I computed the density of states near the Fermi level, volume per atom and formation energy of 8 crystals of space group I4/mmm at the revPBE level with GPAW, and the table below summarizes the values.

```
crystal   DOS within 0.2 eV of the Fermi level (states/eV per atom)  volume per atom (Å³)  formation energy (eV/atom)
MoSi2                                                           0.1                  13.7                     -0.4643
Co2PtSi6                                                        0.3                  14.2                     -0.4204
Co2NiSi6                                                        0.3                  13.2                     -0.4123
CoPt2Si6                                                        0.2                  15.3                     -0.4053
CoNi2Si6                                                        0.2                  13.4                     -0.3838
MoGe2                                                           0.3                  15.5                     -0.1304
Al2Mo                                                           1.0                  15.7                     -0.0930
W2Mo                                                            0.5                  16.1                     -0.0029
```

Looking at the formation energies and volumes per atom together, a higher formation energy is mostly accompanied by a larger volume per atom. The tendency does not hold for Co2NiSi6 and MoSi2. The formation energy of Co2NiSi6 is higher (-0.4123 eV/atom, against -0.4643 eV/atom for MoSi2). Its volume per atom is smaller (13.2 Å³, against 13.7 Å³). The 5 crystals that contain silicon have a mean formation energy of -0.4172 eV/atom, compared with -0.0754 eV/atom for the others. The formation energy ranges from -0.4643 eV/atom for MoSi2 to -0.0029 eV/atom for W2Mo.